**Computed values for crystals that contain hafnium: band gaps**

In this example, CP2K and PBE were used to calculate the band gaps for 11 crystals that contain hafnium, and the results are collected in the table below. Before these calculations, each structure was relaxed with PBEsol. The mean atomic mass is listed for reference. It was not computed. It is fixed by the formula.

```
crystal              band gap (eV)  mean atomic mass (u)
ZrHf2TiO8 (Amm2)              2.75                 52.01
HfSi3O8 (R3m)                 4.51                 32.56
ZrHfO4 (P2_12_12_1)           3.64                 55.62
Sr3Hf2O7 (I4/mmm)             3.79                 60.99
Hf4CN2 (Cccm)                 0.00                107.71
BaHfAl2O6 (R32)               3.29                 46.58
Hf3As2S3 (P-62m)              0.00                 97.69
HfWN2 (P-3m1)                 0.00                 97.59
Hf2Fe4SnC (P4/mmm)            0.00                 88.89
SrHfO3 (I4/mcm)               4.20                 62.82
Hf2GePbO6 (P4/mmm)            1.89                 73.28
```

In this table, 7 crystals contain oxygen. Their mean band gap is 3.44 eV. The remaining crystals average 0.00 eV. A rough rule holds in this set. A higher mean atomic mass tends to come with a smaller band gap. Treat it as a tendency only. Not every pair follows the trend. For SrHfO3 the mean atomic mass is 62.82 u and the band gap is 4.20 eV. For ZrHf2TiO8 they are 52.01 u and 2.75 eV. So SrHfO3 has the higher mean atomic mass, but its band gap is larger.